Quantum ESPRESSO 7.5 calculations with PBEsol provided the maximum zone-centre phonon frequency without LO shift, mean nearest-neighbour distance and density of states near the Fermi level of the 8 crystals that contain tungsten in the table.

```
crystal  structure  max. phonon at Γ, no LO shift (cm⁻¹)  mean nearest-neighbour distance (Å)  DOS within 0.2 eV of the Fermi level (states/eV per atom)
AuW      CsCl type                                101.52                                2.765                                                        1.3
IrWGe2     Heusler                                211.16                                2.656                                                        0.6
NbW3        P4/mmm                                263.76                                2.751                                                        0.4
Ti2TaW5     I4/mmm                                287.78                                2.737                                                        1.0
AlW3         Pm-3n                                353.40                                2.549                                                        0.4
NiW2B2        Immm                                652.74                                2.085                                                        0.3
CoW2B2        Immm                                655.66                                2.092                                                        0.5
AlWN2         P3m1                                771.54                                1.894                                                        0.7
```

The maximum zone-centre phonon frequency without LO shift tends to fall as the mean nearest-neighbour distance rises across the table. NbW3 departs from this tendency: its mean nearest-neighbour distance is larger than that of IrWGe2 (2.751 Å against 2.656 Å), yet its maximum zone-centre phonon frequency without LO shift is higher (263.76 cm⁻¹ against 211.16 cm⁻¹). The highest and lowest values of the maximum zone-centre phonon frequency without LO shift are those of AlWN2 (771.54 cm⁻¹) and AuW (101.52 cm⁻¹).